This table gives calculated maximum shift of a host atom and density of states near the Fermi level for 7 point defects in crystals that contain molybdenum. The calculations used PBEsol and were run in VASP.

| crystal | crystal structure | defect | max. shift of a host atom (Å) | DOS within 0.4 eV of the Fermi level (states/eV per atom) |
|---|---|---|---|---|
| MoS3 | Imma | Mo-on-S antisite (3-fold site), cell of 32 atoms | 0.657 | 0.566 |
| MoB | Cmcm | O interstitial, cell of 29 atoms | 0.287 | 0.408 |
| MoN | P6_3/mmc | Mo vacancy (site 1 of 2), cell of 31 atoms | 0.166 | 0.397 |
| W3Mo2Si10 | C2/m | Si vacancy (next to 1 Mo, 5 Si and 4 W), cell of 29 atoms | 0.144 | 0.341 |
| MoB2 | R-3m | B vacancy (site 2 of 2), cell of 23 atoms | 0.062 | 0.303 |
| MoSiGe | I4mm | O interstitial, cell of 28 atoms | 0.221 | 0.179 |
| W4MoSi10 | Immm | W vacancy (site 1 of 2), cell of 29 atoms | 0.069 | 0.168 |

The maximum shift of a host atom is largest for the Mo-on-S antisite in MoS3 (0.657 Å) and smallest for the B vacancy in MoB2 (0.062 Å). Ordering the crystals by rising maximum shift of a host atom puts them roughly in order of rising density of states near the Fermi level too. The O interstitial in MoSiGe and the Si vacancy in W3Mo2Si10 are an exception. The O interstitial in MoSiGe has a larger maximum shift of a host atom than the Si vacancy in W3Mo2Si10 (0.221 Å and 0.144 Å), but a lower density of states near the Fermi level (0.179 states/eV per atom and 0.341 states/eV per atom).